The table lists density, minimum direct gap and formation energy for 10 crystals that contain strontium. All values were calculated at the PBE level with VASP.

```
crystal            density (g/cm³)  minimum direct gap (eV)  formation energy (eV/atom)
BaSrHf2O6 (Imm2)             7.820                     3.87                      -3.382
Ba2SrTi3O9 (Pm)              5.479                     2.78                      -3.117
SrAl2SnO6 (P-3m1)            4.754                     1.14                      -2.345
Sr2SnS4 (Ama2)               3.595                     2.49                      -1.396
Sr2IN (R-3m)                 4.767                     1.94                      -1.144
SrMgTe4 (P2_1/c)             4.922                     1.45                      -0.804
SrAl4PbTe8 (P422)            5.038                     1.65                      -0.642
SrCaH4 (Pmn2_1)              2.714                     3.74                      -0.536
BaSrH4 (P4/mmm)              3.320                     1.03                      -0.476
SrMg2FeH8 (P-3m1)            2.897                     1.79                      -0.379
```

On the whole, the density is lower in crystals whose formation energy is higher. SrAl4PbTe8 and SrAl2SnO6 go against this tendency. SrAl4PbTe8 has the higher formation energy (-0.642 eV/atom against -2.345 eV/atom), but its density is higher (5.038 g/cm³ against 4.754 g/cm³). The mean density is 2.977 g/cm³ for the 3 crystals that contain hydrogen. It is 5.196 g/cm³ for all other entries. The density ranges from 2.714 g/cm³ for SrCaH4 to 7.820 g/cm³ for BaSrHf2O6. Whether each of these crystals can be made is an open question here. These calculations do not answer it. Some have never been made.